Lead-doped crystals: calculated substitution energy and maximum gap near the Fermi level

For this part of the work we calculated the substitution energy and maximum gap near the Fermi level of 15 lead-doped crystals, using r2SCAN as implemented in VASP, and the results are collected in the table below.

| crystal | crystal structure | defect | substitution energy (eV) | max. gap near the Fermi level (eV) |
|---|---|---|---|---|
| Sr2HfSnO6 | I4/m | Pb-doped, cell of 40 atoms | 3.16 | 3.5 |
| AlCuS2 | I-42d | Pb-doped, cell of 32 atoms | 3.29 | 1.7 |
| Ba3MoO6 | C2/m | Pb-doped, cell of 40 atoms | 3.58 | 1.7 |
| Ga3AlN4 | P-43m | Pb-doped, cell of 32 atoms | 6.47 | 1.4 |
| PtN2 | Pa-3 | Pb-doped, cell of 48 atoms | 2.88 | 1.3 |
| AlAgHg2S4 | I-42m | Pb-doped, cell of 40 atoms | 0.60 | 0.9 |
| Al5As3P2 | R3m | Pb-doped, cell of 30 atoms | 2.52 | 0.9 |
| Sc2Ge2Te4Se | Cm | Pb-doped, cell of 36 atoms | 2.71 | 0.8 |
| In2O3 | R3m | Pb-doped, cell of 35 atoms | 2.57 | 0.7 |
| AlGaSbAs | R3m | Pb-doped, cell of 28 atoms | 1.47 | 0.6 |
| GaIn2AsP2 | Cm | Pb-doped, cell of 36 atoms | 1.69 | 0.4 |
| Zn2GeSnAs4 | I-4 | Pb-doped, cell of 40 atoms | 0.60 | 0.4 |
| AlInSbP | P3m1 | Pb-doped, cell of 36 atoms | 1.37 | 0.3 |
| AlGa3In4N8 | P3m1 | Pb-doped, cell of 48 atoms | 2.36 | 0.3 |
| InAlSb2 | R3m | Pb-doped, cell of 28 atoms | 1.02 | 0.2 |

As the substitution energy becomes higher, the maximum gap near the Fermi level generally becomes larger as well, though a few crystals may depart from this pattern. This tendency does not hold everywhere. Pb-doped AlGa3In4N8 has a higher substitution energy than Pb-doped AlAgHg2S4 (2.36 eV against 0.60 eV), yet its maximum gap near the Fermi level of 0.3 eV is smaller than the 0.9 eV of Pb-doped AlAgHg2S4. For the rest of the table the mean substitution energy is 2.05 eV, whereas for the 3 crystals that contain nitrogen it is 3.90 eV.